# Minimum direct gaps, computed for crystals that contain carbon

Calculations with TPSS in VASP gave the minimum direct gaps of 10 crystals that contain carbon shown in the table. Input structures: relaxed with PBE. Mean atomic masses are obtained from the formulas and are independent of the calculations.

\begin{tabular}{lrrr}
\hline
crystal & structure & minimum direct gap (eV) & mean atomic mass (u) \\
\hline
ZrSiC2 & P6\_3mc & 0.7 & 35.8 \\
BPC2 & P222\_1 & 0.7 & 16.5 \\
TiSiC2 & Cm & 1.0 & 25.0 \\
ZrSiC2 & R3m & 1.0 & 35.8 \\
TiSi3C4 & P3m1 & 1.3 & 22.5 \\
TiSiC2 & R3m & 1.4 & 25.0 \\
HfSi4C5 & R3m & 1.5 & 35.1 \\
GeSnC14 & P-4m2 & 1.8 & 22.5 \\
Cs2CdFeC6N6 & Fm-3m & 4.3 & 36.9 \\
SiC & zinc blende & 4.5 & 20.0 \\
\hline
\end{tabular}

No clear dependence of mean atomic mass on minimum direct gap is apparent in these data.